The following table gathers 9 crystals that contain silver, together with their density and mean nearest-neighbour distance as calculated at the RPBE level in SIESTA. Only the mean atomic mass stands apart here, as it is obtained from the formula and not from the calculations.

| crystal | structure | density (g/cm³) | mean nearest-neighbour distance (Å) | mean atomic mass (u) |
|---|---|---|---|---|
| AgAu4 | R-3m | 15.9 | 2.963 | 179.15 |
| InNiAg | P6_3/mmc | 8.7 | 2.746 | 93.79 |
| Ba2AgAuBi2 | P-6m2 | 7.8 | 3.211 | 166.24 |
| Zr2AgPt | P4/mmm | 10.1 | 2.937 | 121.35 |
| AgAu3 | Cu3Au type | 15.4 | 2.988 | 174.69 |
| La2ZnAgSb4 | P-4m2 | 7.0 | 3.099 | 117.26 |
| CaY6Ag | P-6m2 | 4.4 | 3.536 | 85.17 |
| Al5AgS8 | F-43m | 3.1 | 2.381 | 35.66 |
| InAg | WC type | 8.2 | 3.063 | 111.34 |

The density is highest for AgAu4, at 15.9 g/cm³, and lowest for Al5AgS8, at 3.1 g/cm³. As a rule, though not without exceptions, the crystals whose mean atomic mass is higher are also those whose density is higher. Not every pair follows the trend. Compare Ba2AgAuBi2 and InNiAg: the mean atomic mass is 166.24 u for Ba2AgAuBi2 and 93.79 u for InNiAg, while the density is 7.8 g/cm³ and 8.7 g/cm³, so here the density is lower for the crystal whose mean atomic mass is higher. Although the atoms of Ba2AgAuBi2 are heavier, it is the less dense of the two, because they take up more room: 35.42 Å³ per atom against 17.91 Å³ for InNiAg. Since density is the mean atomic mass divided by the volume per atom, this larger volume accounts for the result.